The lattice thermal conductivity at 300 K and minimum direct gap tabulated here were calculated for 6 crystals of space group R3m. The calculations used rVV10 and were run in the unnamed code.

```
crystal  lattice thermal conductivity at 300 K (W/(m K))  minimum direct gap (eV)
WS2                                               103.51                      1.8
WSe2                                               30.36                      1.5
MoSe2                                              26.16                      1.4
MoTe2                                              13.76                      1.0
WTe2                                               14.17                      1.0
InS                                                 9.35                      0.4
```

On balance, a larger minimum direct gap goes with a higher lattice thermal conductivity at 300 K in this set. The lattice thermal conductivity at 300 K ranges from 9.35 W/(m K) for InS up to 103.51 W/(m K) for WS2. Splitting the table, the 3 entries that contain tungsten average 49.35 W/(m K) in lattice thermal conductivity at 300 K, compared with 16.42 W/(m K) for the others. The lattice thermal conductivity at 300 K decreases steadily through the series WS2 103.51 W/(m K), WSe2 30.36 W/(m K), WTe2 14.17 W/(m K), which differs only in one element taken from successive rows of the same group.